For 10 films with (110) faces, the mean nearest-neighbour distance and ionisation energy were calculated with PBEsol in Quantum ESPRESSO. The values are collected in the following table.

| crystal | crystal structure | film | mean nearest-neighbour distance (Å) | ionisation energy (eV) |
|---|---|---|---|---|
| SrO(110) | rock salt | 3.6 Å | 2.2811 | 3.26 |
| Pb2SeS(110) | P4/mmm | 6.0 Å | 2.7411 | 4.39 |
| InSb(110) | – | 9 Å, Sb at the surface | 2.8095 | 4.56 |
| HgSe(110) | zinc blende | 6.6 Å | 2.6068 | 5.25 |
| BP(110) | zinc blende | 14.4 Å | 1.9350 | 5.50 |
| RbNaF2(110) | P4/mmm | 7.9 Å | 2.4480 | 5.56 |
| CdSe(110) | zinc blende | 8.6 Å | 2.5885 | 5.70 |
| BN(110) | zinc blende | 3.8 Å | 1.4825 | 6.27 |
| BeO(110) | P4_2/mnm | 8.2 Å | 1.5750 | 7.14 |
| SiO2(110) | rutile | 8.9 Å | 1.7351 | 7.74 |

The ionisation energy ranges from 3.26 eV for SrO(110) to 7.74 eV for SiO2(110). The mean nearest-neighbour distance and the ionisation energy tend to move in opposite directions: where the mean nearest-neighbour distance is larger, the ionisation energy is mostly lower. The comparison of HgSe(110) with SrO(110) departs from the trend: the mean nearest-neighbour distance is 2.6068 Å for HgSe(110) and 2.2811 Å for SrO(110), but the ionisation energy is 5.25 eV and 3.26 eV, so HgSe(110) has the higher value.